**Calculated lattice parameter b, mean nearest-neighbour distance and minimum direct gap of crystals of space group Pna2_1 that contain nitrogen**

For 7 crystals of space group Pna2_1 that contain nitrogen I computed lattice parameter b, mean nearest-neighbour distance and minimum direct gap at the PBEsol level in VASP. The table gives the values.

| crystal | b (Å) | mean nearest-neighbour distance (Å) | minimum direct gap (eV) |
|---|---|---|---|
| BeSiN2 | 5.74 | 1.7463 | 5.11 |
| ScBN2 | 6.44 | 1.6903 | 1.83 |
| MgSiN2 | 6.47 | 1.8269 | 4.48 |
| InAlN2 | 6.64 | 1.9555 | 1.60 |
| ScGaN2 | 6.80 | 1.9784 | 3.19 |
| MgSnN2 | 6.88 | 2.0718 | 1.12 |
| ScInN2 | 7.05 | 2.1075 | 2.20 |

In most cases I see a larger mean nearest-neighbour distance go along with a larger lattice parameter b. This does not hold for ScBN2 and BeSiN2. Although ScBN2 has the larger lattice parameter b (6.44 Å against 5.74 Å), its mean nearest-neighbour distance of 1.6903 Å is smaller than that of BeSiN2, 1.7463 Å. Of all the crystals, ScInN2 has the largest lattice parameter b, at 7.05 Å, and BeSiN2 has the smallest, at 5.74 Å.